We have now calculated the density, volume per atom and density of states near the Fermi level for 11 crystals of three elements, using r2SCAN in the unnamed code, and the results are collected in the table.

```
crystal,density (g/cm³),volume per atom (Å³),DOS within 0.2 eV of the Fermi level (states/eV per atom)
Ta2WN3 (Amm2),15.402,10.56,0.350
RuBiO3 (R3c),9.810,12.12,0.616
Cu6GeSn (Pmm2),8.988,13.22,0.245
Zr3HfN4 (P-6m2),8.831,11.95,0.268
Ti4AlRu5 (P4/mmm),8.463,14.20,0.249
InCuSn (R-3m),7.696,21.37,0.354
Ba2MoO4 (I4/mmm),6.653,15.50,0.391
Ti3SbO2 (P-3m1),6.404,12.85,0.795
In2AsN (P3m1),6.154,21.49,0.152
VMoSi4 (Cmmm),5.520,13.00,0.330
Ba3GaO (Pm-3m),5.166,31.99,0.937
```

Of the crystals in the table, Ta2WN3 has the highest density, at 15.402 g/cm³, and Ba3GaO the lowest, at 5.166 g/cm³. As a rough rule here, the larger the volume per atom, the lower the density. InCuSn and VMoSi4 go against this. The volume per atom of InCuSn is larger (21.37 Å³ versus 13.00 Å³), but its density, 7.696 g/cm³, is higher than the 5.520 g/cm³ of VMoSi4. The higher density of InCuSn comes entirely from the mass of its atoms. They average 99.03 u, against 43.21 u in VMoSi4, which outweighs the larger volume per atom of InCuSn. Splitting the table, we find a mean density of 10.129 g/cm³ for the 3 crystals that contain nitrogen and 7.337 g/cm³ for the others.